Volume per atom and density across crystals of space group R-3m

We calculate the volume per atom and density of 11 crystals of space group R-3m with AM05, running SIESTA 5.4.2, and collect the results in this table. The mean atomic mass does not come from the calculations. It follows directly from the formula.

\begin{tabular}{lrrr}
\hline
crystal & volume per atom (Å³) & mean atomic mass (u) & density (g/cm³) \\
\hline
Al3GaH12 & 12.108 & 10.2 & 1.40 \\
ZrHfO4 & 10.787 & 55.6 & 8.56 \\
ZrC & 16.561 & 51.6 & 5.18 \\
ZnPbSe2 & 23.591 & 107.6 & 7.58 \\
Sb & 30.773 & 121.8 & 6.57 \\
Li3In2 & 18.718 & 50.1 & 4.44 \\
LiTiO2 & 8.960 & 21.7 & 4.02 \\
Al3Ni2 & 12.926 & 39.7 & 5.10 \\
CdCN2 & 13.244 & 38.1 & 4.78 \\
Y2Ga3N5 & 11.461 & 45.7 & 6.62 \\
AlAg & 16.244 & 67.4 & 6.89 \\
\hline
\end{tabular}

A larger volume per atom generally goes with a higher mean atomic mass in this table. CdCN2 breaks the pattern relative to ZrHfO4. Its volume per atom is larger (13.244 Å³ against 10.787 Å³), while its mean atomic mass is lower (38.1 u against 55.6 u). LiTiO2 shows the smallest volume per atom (8.960 Å³), while Sb shows the largest (30.773 Å³).